## Comparing mean nearest-neighbour distance and density among crystals that contain tantalum

Using VASP with PBE+U, the mean nearest-neighbour distance and density were calculated for 8 crystals that contain tantalum, and the results are gathered in the table. The mean atomic mass in the table requires no calculation, since it follows from the formula.

| crystal | mean nearest-neighbour distance (Å) | density (g/cm³) | mean atomic mass (u) |
|---|---|---|---|
| Ca2TiTaO6 (P4/mmm) | 2.12 | 5.34 | 40.5 |
| Sr2TiTaO6 (P4/mmm) | 2.16 | 6.37 | 50.0 |
| CaTa2O6 (Fm-3m) | 2.07 | 6.63 | 55.3 |
| Ba2TiTaO6 (P4/mmm) | 2.20 | 7.22 | 59.9 |
| Ta2O5 (C2/m) | 1.89 | 5.70 | 63.1 |
| BaTaO3 (cubic perovskite) | 2.23 | 8.70 | 73.3 |
| TiTaPb2O6 (P4/mmm) | 2.16 | 9.31 | 73.9 |
| TaFeSb (half-Heusler) | 2.56 | 11.46 | 119.5 |

- The largest mean nearest-neighbour distance in the table belongs to TaFeSb (2.56 Å), and the smallest to Ta2O5 (1.89 Å).
- Broadly, crystals with a higher density also tend to have a larger mean nearest-neighbour distance.
- TiTaPb2O6 does not fit this tendency: its density is higher than that of Ba2TiTaO6 (9.31 g/cm³ against 7.22 g/cm³), yet its mean nearest-neighbour distance is smaller (2.16 Å against 2.20 Å).